Mean nearest-neighbour distance and formation energy for a set of crystals of space group P4mm

For 10 crystals of space group P4mm I computed mean nearest-neighbour distance and formation energy at the r2SCAN level in the unnamed code. The table gives the values. The mean atomic mass is not a result of the calculations. It follows directly from the formula.

| crystal | mean atomic mass (u) | mean nearest-neighbour distance (Å) | formation energy (eV/atom) |
|---|---|---|---|
| SrHg2AsP | 119 | 2.762 | -0.332 |
| W2Si3Ge | 87 | 2.590 | -0.184 |
| Hf2CrWN2 | 103 | 2.176 | -1.195 |
| W3MoO12 | 52 | 1.810 | -2.235 |
| Mn2Ni3Pt3 | 109 | 2.570 | -0.375 |
| Ta2CrWN2 | 104 | 2.143 | -0.832 |
| Ta2Pt3Ir3B2 | 155 | 2.211 | -0.299 |
| Ti2Pt3Ir3B2 | 128 | 2.184 | -0.474 |
| TiNbCN | 42 | 2.160 | -1.227 |
| Zr2Nb2CN3 | 53 | 2.209 | -1.416 |

The highest formation energy in the table belongs to W2Si3Ge (-0.184 eV/atom), the lowest to W3MoO12 (-2.235 eV/atom). On the whole, a higher formation energy goes with a larger mean nearest-neighbour distance in this table.

This does not hold for Ta2CrWN2 and Zr2Nb2CN3. Although Ta2CrWN2 has the higher formation energy (-0.832 eV/atom against -1.416 eV/atom), its mean nearest-neighbour distance of 2.143 Å is smaller than that of Zr2Nb2CN3, 2.209 Å. For the 3 crystals that contain platinum, the formation energy averages -0.383 eV/atom. For all other crystals in the table it averages -1.060 eV/atom. I note that calculations like these cannot tell which of the crystals can be made. Some of them exist only on paper.